The table lists the formation energies of 13 crystals of four elements, calculated with PBEsol in CP2K 2026.2. The mean atomic mass is derived from the formula of each crystal and is not a calculated quantity. Calculations of this kind say nothing about whether each of these crystals can be prepared. Several are hypothetical.

| crystal | mean atomic mass (u) | formation energy (eV/atom) |
|---|---|---|
| Ni7PdPtRu3 (Pmmm) | 84.63 | 0.15 |
| CoNi2Si2Ge (Pm) | 50.85 | -0.38 |
| TiVSi3Ge (C222) | 42.62 | -0.52 |
| ZrSi5SnC5 (P3m1) | 34.20 | 0.19 |
| Co2Pt5RuSi8 (Cm) | 88.69 | -0.74 |
| Hf2CoPt3Si4 (Cm) | 111.35 | -0.79 |
| Al6CoCu2Ag (P3m1) | 45.58 | -0.24 |
| CoIrRu2Si8 (R3m) | 56.50 | -0.40 |
| Li2TaNbO6 (C2/c) | 38.37 | -2.68 |
| Zr3Si2GeN8 (Pm) | 36.75 | -1.06 |
| YScAl2N4 (C2) | 30.48 | -1.53 |
| Cs4VGaCl12 (R-3m) | 59.87 | -1.63 |
| AlGaIn2O4 (P-31m) | 48.79 | -1.85 |

- The mean atomic mass and the formation energy show no clear relation in this table.
- The mean formation energy is -0.53 eV/atom among the 7 crystals that contain silicon and -1.30 eV/atom among the others.
- Of the crystals listed, ZrSi5SnC5 has the highest formation energy (0.19 eV/atom) and Li2TaNbO6 the lowest formation energy (-2.68 eV/atom).